Crystals of space group R-3m that contain copper: elastic constant C33, elastic constant C13 and elastic constant C44

Using LAMMPS at the EAM level, we calculated the elastic constant C33, elastic constant C13 and elastic constant C44 of 7 crystals of space group R-3m that contain copper. The values are listed below. Unlike the other columns, the mean atomic mass was not calculated. It is fixed by the formula of each crystal.

```
crystal    mean atomic mass (u)  C33 (GPa)  C13 (GPa)  C44 (GPa)
Co3Cu                        60        283       90.2         51
Al2Cu3Pt3                   104        271      105.1          8
Cu3Pt2                      116        257      107.4         41
CoCu3                        62        239       75.7         45
AlCu2Pt                      87        231       78.2         20
TaCu                        122        220       48.6         23
Al2Cu5Pt                     71        195       47.9         26
```

If the crystals are compared in pairs, the one with the higher elastic constant C13 usually also has the higher elastic constant C33. Compare Cu3Pt2 with Co3Cu: Cu3Pt2 has the higher elastic constant C13 (107.4 GPa against 90.2 GPa) but the lower elastic constant C33 (257 GPa against 283 GPa). At the top of the range for elastic constant C33 is Co3Cu, with 283 GPa. At the bottom is Al2Cu5Pt, with 195 GPa.